Calculated band gap and mean nearest-neighbour distance of films with (110) faces that contain phosphorus

Listed below are the band gap and mean nearest-neighbour distance of 17 films with (110) faces that contain phosphorus. All values were calculated with PBE in the unnamed code.

\begin{tabular}{lrrrr}
\hline
crystal & crystal structure & film & band gap (eV) & mean nearest-neighbour distance (Å) \\
\hline
LiZnP(110) & half-Heusler & 10.2 Å & 1.2 & 2.441 \\
Au2PbP2(110) & Cmcm & 12.7 Å & 0.0 & 2.425 \\
InP(110) & – & 8 Å, P at the surface & 1.2 & 2.554 \\
Sr2SnBiP2(110) & P4mm & 12.6 Å & 0.0 & 2.703 \\
GaP(110) & zinc blende & 5.8 Å & 0.5 & 2.362 \\
B7As2P5(110) & – & 11 Å, As at the surface & 0.3 & 1.947 \\
ZnGeP2(110) & I-42d & 9.7 Å & 0.8 & 2.331 \\
MgSiP2(110) & I-42d & 12.2 Å & 1.2 & 2.306 \\
In2PN(110) & – & 8 Å, N at the surface & 0.2 & 2.287 \\
NbP(110) & I4\_1md & 10.6 Å & 0.0 & 2.489 \\
Al2SbP(110) & – & 8 Å, Sb at the surface & 0.2 & 2.413 \\
In3As2P(110) & – & 13 Å, P at the surface & 0.5 & 2.622 \\
Al2AsP(110) & – & 8 Å, As at the surface & 1.2 & 2.374 \\
In2SbP(110) & – & 8 Å, Sb at the surface & 0.6 & 2.605 \\
AlP(110) & zinc blende & 3.9 Å & 2.3 & 2.300 \\
Al2PN(110) & – & 8 Å, N at the surface & 0.5 & 2.032 \\
In2AsP(110) & I-42d & 17.2 Å & 0.6 & 2.594 \\
\hline
\end{tabular}

For these crystals, mean nearest-neighbour distance and band gap are not clearly related.